Crystals of three elements: maximum atomic spin moment, formation energy and degree of spin polarisation near the Fermi level

This table records the maximum atomic spin moment, formation energy and degree of spin polarisation near the Fermi level calculated for 9 crystals of three elements. VASP 6.6.1 was used with PBEsol throughout.

| crystal | structure | max. spin moment of an atom (μB) | formation energy (eV/atom) | degree of spin polarisation (%) |
|---|---|---|---|---|
| NiPd2Rh | Pmm2 | 0.707 | 0.079 | 13 |
| MnHg2Sn2 | Fmmm | 1.125 | 0.066 | 51 |
| CrMoC2 | R-3m | 1.664 | 0.075 | 29 |
| Co2RhIr | P2/m | 1.832 | 0.271 | 42 |
| Ti2Al3Co3 | R3m | 1.839 | 0.050 | 34 |
| Cr3MoAs4 | P2/m | 2.536 | −0.121 | 27 |
| Fe4Ni3Pt | I4/mmm | 2.632 | −0.084 | 34 |
| Mn4FeCo3 | P4/mmm | 2.706 | 0.038 | 80 |
| Gd2AsO2 | I4/mmm | 6.772 | −2.730 | 3 |

The highest formation energy in the table, 0.271 eV/atom, was found for Co2RhIr. The lowest, −2.730 eV/atom, was found for Gd2AsO2. In most cases, a higher formation energy went with a smaller maximum atomic spin moment. One counterexample was Co2RhIr, whose formation energy of 0.271 eV/atom was higher than that of MnHg2Sn2, at 0.066 eV/atom. Its maximum atomic spin moment, 1.832 μB, was nevertheless larger than the 1.125 μB found for MnHg2Sn2. In the comparison of Mn4FeCo3 with Cr3MoAs4, the tendency was broken as well. The formation energy of Mn4FeCo3 was higher than that of Cr3MoAs4 (0.038 eV/atom against −0.121 eV/atom), but its maximum atomic spin moment was larger (2.706 μB against 2.536 μB).